The table below collects the band gaps for 8 crystals that contain oxygen, computed with DD-RSH-CAM in VASP 6.6.1. For the structures, we used ones already relaxed with r2SCAN+rVV10, a separate method from the one used here. The mean atomic mass column isn't a calculated result, since it simply follows from the formula.

```
crystal           mean atomic mass (u)  band gap (eV)
CO2 (rutile)                        15           12.2
SrO (rock salt)                     52            6.4
SnO (Pbcm)                          67            2.4
SnO (Pmn2_1)                        67            2.4
SnPbO2 (Pbcm)                       89            2.3
SnPbO2 (Pma2)                       89            2.4
SrPb3O4 (Pm)                        97            3.2
AgPbBrO (P4/nmm)                   103            2.0
```

Of all the crystals here, CO2 gives the largest band gap, 12.2 eV, and AgPbBrO the smallest band gap, 2.0 eV. As a rough rule in this table, a higher mean atomic mass goes along with a smaller band gap, with some exceptions.

Take SrPb3O4 and SnO (Pbcm), though. The mean atomic mass of SrPb3O4 is higher, 97 u to 67 u, but its band gap, at 3.2 eV, is larger than the 2.4 eV of SnO (Pbcm). Split the table into the 4 crystals that contain tin and the others, and the mean band gap is 2.4 eV for the first group and 6.0 eV for the second.